# Summary of density of states near the Fermi level and volume per atom for crystals of space group P-62m

For 13 crystals of space group P-62m, the density of states near the Fermi level and volume per atom were calculated with r2SCAN, using the unnamed plane-wave code, and are summarised in the table.

```
crystal      DOS within 0.2 eV of the Fermi level (states/eV per atom)  volume per atom (Å³)
CoPdSi                                                           0.875                 12.35
ZrO                                                              0.029                 12.87
Al2Pd                                                            0.313                 14.97
ZrRuAs                                                           0.609                 16.41
HfMoSi                                                           0.992                 16.42
Ti5V                                                             1.372                 16.63
HfTiSi                                                           0.469                 17.11
Zr3Ti3SiGe2                                                      0.562                 17.95
ScTa5                                                            1.085                 19.16
TaAs                                                             0.337                 19.89
ThAlRh                                                           0.596                 20.53
Lu8Te                                                            0.835                 28.43
In5AgTe3                                                         0.337                 30.17
```

A clear connection between the density of states near the Fermi level and the volume per atom is not apparent in these data.